## Calculated mean nearest-neighbour distance and work function of films with (010) faces

For 19 films with (010) faces, the mean nearest-neighbour distance and work function listed here were calculated with PBEsol, using VASP.

```
crystal          crystal structure                     film  mean nearest-neighbour distance (Å)  work function (eV)
TiNiS2(010)                   Imm2                    5.6 Å                               2.2931               4.812
HfTi4N5(010)                  Immm                    4.3 Å                               2.0642               2.716
NiPdSiGe(010)               Pmc2_1                    5.9 Å                               2.3397               4.333
NbFeO4(010)                   Cmmm                   10.1 Å                               1.9583               6.215
AgAu2(010)                    Immm                    8.2 Å                               2.8360               4.880
TiAl2(010)                    Cmmm                   18.1 Å                               2.7091               4.332
Pt2SiGe(010)                     –  12 Å, Ge at the surface                               2.4082               4.724
Ta2WMo(010)                   Immm                    4.6 Å                               2.6496               4.745
RuWO4(010)                    Cmmm                   13.7 Å                               1.9483               5.341
ZrTaN2(010)                   C2/m                    6.1 Å                               2.0945               3.814
TiWSi2(010)                      –    8 Å, W at the surface                               2.6175               4.365
NaO2(010)                        –    8 Å, O at the surface                               1.6636               4.812
TiMo3N2(010)                  Imm2                    4.2 Å                               2.0733               3.976
TaNbP4(010)                     Cm                    4.9 Å                               2.3800               4.434
Na6ZnSn2(010)                 C2/m                    8.1 Å                               2.9101               3.182
W2Mo(010)                     Fmmm                    4.5 Å                               2.5666               4.608
Pt2TeS(010)                 P2_1/m                    3.8 Å                               2.2818               4.823
GaIn2Sb2As(010)               Imm2                   19.9 Å                               2.6185               4.509
NbW3(010)                     Cmmm                    6.7 Å                               2.7072               4.878
```

Of the crystals listed, Na6ZnSn2(010) has the largest mean nearest-neighbour distance, 2.9101 Å, and NaO2(010) the smallest, 1.6636 Å. Within this set, knowing the work function gives no clear indication of the mean nearest-neighbour distance. Although TiNiS2(010) and AgAu2(010) are almost alike in work function, at 4.812 eV and 4.880 eV, their mean nearest-neighbour distances of 2.2931 Å and 2.8360 Å are clearly apart.